For 8 crystals of space group P4mm that contain phosphorus, the Young's modulus, Poisson's ratio and elastic constant C44 were calculated with PET-OMat-S, using UPET 0.3.1, and are collected in the table.

```
crystal    Young's modulus (GPa)  Poisson's ratio  C44 (GPa)
NbCrW2P2                  301.69             0.25       98.2
Cr2Cu2AsP                 143.88             0.28       42.9
Mn2Cu2AsP                 104.88             0.32       26.2
Ru4GeP                    229.30             0.33       58.1
Ru4AsP                    213.70             0.34       49.2
RbTi2PC                    44.32             0.35        4.6
Ru4BiP                    101.40             0.39       32.0
Co2Cu2AsP                  72.05             0.42       13.3
```

The highest Young's modulus in the table is found for NbCrW2P2 (301.69 GPa), the lowest for RbTi2PC (44.32 GPa). In general, the Young's modulus is higher where the elastic constant C44 is higher. Not all crystals follow this pattern. For Ru4BiP, the elastic constant C44 is 32.0 GPa and thus higher than the 26.2 GPa of Mn2Cu2AsP, while the Young's modulus of Ru4BiP (101.40 GPa) is lower than that of Mn2Cu2AsP (104.88 GPa).